Calculated distance to the site's neighbours and maximum atomic spin moment of point defects in crystals that contain fluorine

Here we compare 10 point defects in crystals that contain fluorine by their distance to the site's neighbours and maximum atomic spin moment. The values are not measured but calculated, with PBE in VASP.

\begin{tabular}{lrrrr}
\hline
crystal & crystal structure & defect & mean distance to neighbours (Å) & max. spin moment of an atom (μB) \\
\hline
MgZnF4 & P-42\_1m & Li-doped, cell of 24 atoms & 2.076 & 0.10 \\
RhF3 & R-3c & 4.17\% O & 1.880 & 0.36 \\
SnF2 & P4\_12\_12 & Ga-doped, cell of 24 atoms & 2.013 & 0.42 \\
CaF2 & Pnma & In-doped, cell of 24 atoms & 2.420 & 0.48 \\
Cs2NaYF6 & Fm-3m & 8.33\% S & 2.742 & 0.51 \\
Mg3ZnF8 & Pmmm & Ag-doped, cell of 36 atoms & 2.212 & 0.59 \\
CsCdF3 & R-3m & 25\% Au, +3\% biaxial strain in the (111) plane & 2.333 & 0.60 \\
ZnF2 & rutile & Au-doped, cell of 24 atoms & 2.284 & 0.63 \\
KNbF6 & P4\_2/mcm & Mo-doped, cell of 32 atoms & 1.907 & 0.82 \\
KNiF3 & cubic perovskite & Au-doped, cell of 30 atoms & 2.293 & 1.56 \\
\hline
\end{tabular}

No crystal in the table exceeds Au-doped KNiF3 in maximum atomic spin moment, which reaches 1.56 μB there, and none falls below Li-doped MgZnF4, at 0.10 μB. In this table, distance to the site's neighbours and maximum atomic spin moment show no clear relation to each other. With a distance to the site's neighbours of 2.284 Å, Au-doped ZnF2 is very close to Au-doped KNiF3, at 2.293 Å. The maximum atomic spin moment is another matter: 0.63 μB for Au-doped ZnF2, 1.56 μB for Au-doped KNiF3.